# Calculated elastic constant C33, density and lattice parameter c of crystals with the wurtzite structure

For 10 crystals with the wurtzite structure, the elastic constant C33, density and lattice parameter c were calculated with SevenNet 0.13.0 at the SevenNet-0 level and are given in the table.

<table>
<tr><th>crystal</th><th>C33 (GPa)</th><th>density (g/cm³)</th><th>c (Å)</th></tr>
<tr><td>InSb</td><td>62</td><td>5.37</td><td>7.711</td></tr>
<tr><td>BeSe</td><td>135</td><td>4.17</td><td>6.043</td></tr>
<tr><td>InP</td><td>87</td><td>4.59</td><td>6.856</td></tr>
<tr><td>BeO</td><td>416</td><td>2.96</td><td>4.398</td></tr>
<tr><td>AlP</td><td>150</td><td>2.31</td><td>6.358</td></tr>
<tr><td>AlAs</td><td>126</td><td>3.59</td><td>6.666</td></tr>
<tr><td>ZnS</td><td>120</td><td>3.99</td><td>6.314</td></tr>
<tr><td>BeS</td><td>165</td><td>2.35</td><td>5.632</td></tr>
<tr><td>ZnSe</td><td>104</td><td>5.06</td><td>6.664</td></tr>
<tr><td>BeTe</td><td>92</td><td>4.98</td><td>6.596</td></tr>
</table>

The density ranges from 2.31 g/cm³ for AlP to 5.37 g/cm³ for InSb. There is a tendency for the elastic constant C33 to be lower in crystals whose density is higher.

The trend is broken by BeO and AlP. With 2.96 g/cm³, BeO has a higher density than AlP with 2.31 g/cm³, but the elastic constant C33 of BeO (416 GPa) is higher than that of AlP (150 GPa). For BeO 2.96 g/cm³, BeS 2.35 g/cm³, BeSe 4.17 g/cm³, BeTe 4.98 g/cm³, where only one element changes down its group, the density rises at some steps and falls at others.